Computed values of net spin moment per atom and work function for single layers

The following table contains calculated net spin moment per atom and work function for 17 single layers. The calculations used LDA as implemented in GPAW 26.7.0. The crystal structures were relaxed beforehand with rev-vdW-DF2, a different method from the one used for these values.

| crystal | net moment per atom (μB) | work function (eV) |
|---|---|---|
| FeI2 | 1.33 | 5.139 |
| FeClO | 1.24 | 6.222 |
| MnH2O2 | 1.00 | 1.998 |
| MnPSe3 | 0.91 | 4.851 |
| MnSeS | 0.88 | 5.603 |
| FeCuCl4 | 0.83 | 6.208 |
| CrTe2 | 0.79 | 5.282 |
| FePS3 | 0.75 | 5.349 |
| VFeBr6 | 0.75 | 5.971 |
| Ga2FeS4 | 0.53 | 4.354 |
| TiCrCl6 | 0.50 | 5.432 |
| HfCrTe2S2 | 0.41 | 5.434 |
| TiCl3 | 0.25 | 5.374 |
| HfVTe4 | 0.22 | 4.998 |
| CrPt3Se8 | 0.21 | 5.538 |
| HfVTe2S2 | 0.18 | 5.282 |
| CoAs2PCl2 | 0.17 | 4.854 |

FeI2 has the largest net spin moment per atom in the table, 1.33 μB. The smallest value, 0.17 μB, belongs to CoAs2PCl2. In this table the net spin moment per atom and the work function show no clear relation. Among the crystals, the 3 that contain hafnium average 0.27 μB in net spin moment per atom, against 0.72 μB for the remainder.